The table below lists maximum shift of a host atom and density of states near the Fermi level for 11 point defects in crystals that contain tantalum, all calculated with r2SCAN in the unnamed plane-wave code.

```
crystal       crystal structure                                             defect  max. shift of a host atom (Å)  DOS within 0.4 eV of the Fermi level (states/eV per atom)
TiTaC                      Imma                       Ta vacancy, cell of 23 atoms                           0.15                                                        0.6
Ti3Ta3Cu2Ru4              P-3m1         Ru vacancy (8-fold site), cell of 35 atoms                           0.17                                                        0.5
TaMoN2                      P-6         Ta vacancy (3-fold site), cell of 35 atoms                           0.07                                                        0.4
TaSe2                         –                Se vacancy, sheet, cell of 35 atoms                           0.50                                                        0.3
TaSi2                    P6_222                       Ta vacancy, cell of 26 atoms                           0.17                                                        0.3
HfTa2C3                    Immm          C vacancy (site 1 of 2), cell of 29 atoms                           0.13                                                        0.3
Zr3Ta2C5                   R-3m          C vacancy (site 2 of 3), cell of 29 atoms                           0.17                                                        0.2
TaNbSi2C4                  P3m1                  Ta interstitial, cell of 33 atoms                           1.58                                                        0.2
TaAsP                      C2/m                       Ta vacancy, cell of 35 atoms                           0.20                                                        0.2
TaSi2C3                    P3m1  Ta-on-Si antisite (site 4 of 4), cell of 48 atoms                           0.13                                                        0.2
Ta3Nb4VN8                    Cm   V-on-Nb antisite (site 4 of 4), cell of 32 atoms                           0.05                                                        0.1
```

- Of the crystals listed, the Ta interstitial in TaNbSi2C4 has the largest maximum shift of a host atom, 1.58 Å, and the V-on-Nb antisite in Ta3Nb4VN8 the smallest, 0.05 Å.
- The maximum shift of a host atom gives little guide to the density of states near the Fermi level here.
- A mean maximum shift of a host atom of 0.63 Å holds for the 3 crystals that contain silicon. For the remaining crystals it is 0.18 Å.